Calculated with AM05 in ABINIT 10.8.3: band gap and effective electron mass for 6 crystals of three elements. Geometries come from an earlier relaxation with PBE.

| crystal | band gap (eV) | electron mass (mₑ) |
|---|---|---|
| Cs5RbCl6 (P2/m) | 4.96 | 0.364 |
| Cs5RbBr6 (P2/m) | 4.17 | 0.326 |
| ScAlN2 (P3m1) | 3.10 | 0.301 |
| Cs5RbI6 (P2/m) | 3.62 | 0.298 |
| TiGeO3 (cubic perovskite) | 1.97 | 0.281 |
| ScInN2 (P3m1) | 1.39 | 0.201 |

Effective electron mass spans from 0.201 mₑ for ScInN2 to 0.364 mₑ for Cs5RbCl6. A larger effective electron mass generally goes with a larger band gap here, though not in every case. ScAlN2 and Cs5RbI6 go against this: ScAlN2 has the larger effective electron mass (0.301 mₑ against 0.298 mₑ) but the smaller band gap (3.10 eV against 3.62 eV). In the series Cs5RbCl6 0.364 mₑ, Cs5RbBr6 0.326 mₑ, Cs5RbI6 0.298 mₑ, one element moves down its group and effective electron mass decreases at every step.

Band gaps from AM05 are usually smaller than measured ones.